Calculated values of ionisation energy and minimum direct gap for sheets that contain tellurium

The following table reports calculated ionisation energy and minimum direct gap for 7 sheets that contain tellurium, obtained with HSEsol in VASP. The geometries underlying these results were relaxed with r2SCAN+D3(BJ) in a preceding step.

| crystal | form | ionisation energy (eV) | minimum direct gap (eV) |
|---|---|---|---|
| Sb4Te5Se | 3 layers | 5.05 | 0.52 |
| Sb2Te3 | 2 layers | 5.10 | 0.69 |
| BiSb5Te9 | single layer | 5.35 | 1.23 |
| Bi2Te2Se | 3 layers | 5.54 | 0.80 |
| BiSbTe2Se | single layer | 5.54 | 1.43 |
| In2TeSe | 2 layers | 5.78 | 1.59 |
| Bi2Te2S | single layer | 5.92 | 1.69 |

Values of the minimum direct gap span the interval between 0.52 eV, found for Sb4Te5Se, and 1.69 eV, found for Bi2Te2S. In general, the ionisation energy increases with the minimum direct gap, so that a larger minimum direct gap mostly goes along with a higher ionisation energy. This trend is not without exceptions. BiSb5Te9 has a larger minimum direct gap than Bi2Te2Se (1.23 eV against 0.80 eV), yet its ionisation energy is lower (5.35 eV against 5.54 eV). A mean minimum direct gap of 0.97 eV is found for the 4 crystals that contain antimony, and one of 1.36 eV for all others.